Band gaps for a set of crystals that contain gallium

The table lists the band gaps of 13 crystals that contain gallium, calculated with PBE in PySCF 2.15.1. The structures had been relaxed beforehand with a different method, PBEsol. The mean atomic mass is not a calculated result. It follows from the formula.

| crystal | structure | band gap (eV) | mean atomic mass (u) |
|---|---|---|---|
| GaIn2SbAs2 | P3m1 | 0.0 | 95.16 |
| GaAlSb2 | P3m1 | 0.2 | 85.06 |
| Al2GaSb3 | P3m1 | 0.6 | 81.49 |
| AlGaSbAs | P3m1 | 0.3 | 73.35 |
| Ga3InAsN3 | P3m1 | 0.0 | 55.12 |
| GaP | wurtzite | 1.4 | 50.35 |
| GaInCu2O4 | P-3m1 | 0.4 | 46.95 |
| YGaCu2O4 | P-3m1 | 0.5 | 43.71 |
| ScZnGaC2 | P-4m2 | 0.0 | 40.82 |
| Ga2O3 | P-3m1 | 2.4 | 37.49 |
| ScGaN2 | P2/m | 1.3 | 35.67 |
| ScAlGaN3 | P3m1 | 1.4 | 30.61 |
| GaAl3N4 | P3m1 | 3.4 | 25.84 |

The 3 crystals that contain arsenic have a mean band gap of 0.1 eV, the others one of 1.2 eV. Crystals with a larger band gap mostly have a lower mean atomic mass. The tendency does not hold for Al2GaSb3 against ScZnGaC2. With a band gap of 0.6 eV against 0.0 eV, Al2GaSb3 still has a mean atomic mass of 81.49 u, which is higher than the 40.82 u of ScZnGaC2.